Crystals that contain cobalt compared by Fermi velocity, maximum atomic spin moment and degree of spin polarisation near the Fermi level

For 10 crystals that contain cobalt, the table gives Fermi velocity, maximum atomic spin moment and degree of spin polarisation near the Fermi level. Everything in it was computed with rSCAN in GPAW 26.7.0. The crystal structures were relaxed beforehand with a different method, PBEsol.

```
crystal   structure  mean Fermi velocity (×10⁵ m/s)  max. spin moment of an atom (μB)  degree of spin polarisation (%)
Co3W     Cu3Au type                             3.4                             0.478                               38
BeCo      CsCl type                             3.8                             0.508                               64
Co3Mo    Cu3Au type                             3.0                             0.532                                1
AlCo           R-3m                             3.3                             1.109                               64
Co2NCl         P3m1                             2.5                             1.881                                1
CoAg        WC type                             5.7                             1.962                               47
CoPd           R-3m                             3.9                             2.113                               74
CoPd        WC type                             3.8                             2.129                               72
MnGaCo2     Heusler                             2.3                             2.875                               22
Fe2CoPt        Pmmm                             3.4                             3.006                               68
```

Crystals with a higher Fermi velocity mostly have a higher degree of spin polarisation near the Fermi level as well, though not in every case. It doesn't hold for CoAg and Fe2CoPt. With 5.7 ×10⁵ m/s against 3.4 ×10⁵ m/s, CoAg has the higher Fermi velocity of the two, yet its degree of spin polarisation near the Fermi level (47 %) is lower than that of Fe2CoPt (68 %).